This entry records calculated shear modulus, density and Poisson's ratio for 7 crystals that contain cobalt. All values were obtained with PET-OMat-S as implemented in UPET.

```
crystal        structure  shear modulus (GPa)  density (g/cm³)  Poisson's ratio
Sc2V2CoCu         P4/mmm                 41.0              5.6             0.33
Co2NiPtSi8          P2/m                 43.8              6.0             0.38
CoN          zinc blende                 32.7              6.3             0.43
TiCo6Si3Sn3         P3m1                 74.9              7.7             0.30
Fe6Co               C2/m                 84.0              8.1             0.25
Co2AgPd            P-6m2                 55.6              9.9             0.33
Co5Ni2Pt3         P4/mmm                102.5             13.3             0.17
```

There is a general tendency for the density to be higher in crystals whose shear modulus is higher. Sc2V2CoCu and CoN run against this tendency. Sc2V2CoCu has the higher shear modulus of the two (41.0 GPa against 32.7 GPa), yet its density is lower (5.6 g/cm³ against 6.3 g/cm³).